This brief collects calculated values of mean nearest-neighbour distance, density and lattice parameter b for 7 crystals of space group Pm that contain silicon. All calculations were done with r2SCAN in the unnamed plane-wave code.

```
crystal,mean nearest-neighbour distance (Å),density (g/cm³),b (Å)
SiGe3Sn2N8,1.8316,5.298,3.1532
Ni5Pt3Si7Ge,2.3278,8.940,3.4566
NiPt3Si3Ge,2.3744,11.340,3.5665
Ti4Ni3PdSi4,2.4026,6.055,3.6690
Pd3Pt3Si2Ge,2.4755,13.017,3.5930
ZrTiMo2Si8,2.4952,5.181,3.5357
HfTiW2Si4,2.5144,9.794,4.0092
```

The lattice parameter b ranges from 3.1532 Å for SiGe3Sn2N8 to 4.0092 Å for HfTiW2Si4. In most cases, a crystal whose mean nearest-neighbour distance is larger also has a larger lattice parameter b.

Compare ZrTiMo2Si8 with Ti4Ni3PdSi4: the mean nearest-neighbour distance is 2.4952 Å for ZrTiMo2Si8 and 2.4026 Å for Ti4Ni3PdSi4, so ZrTiMo2Si8 has the larger mean nearest-neighbour distance. Its lattice parameter b, however, is smaller, 3.5357 Å against 3.6690 Å. The 4 crystals that contain germanium have a mean lattice parameter b of 3.4423 Å, while the others have a mean of 3.7380 Å.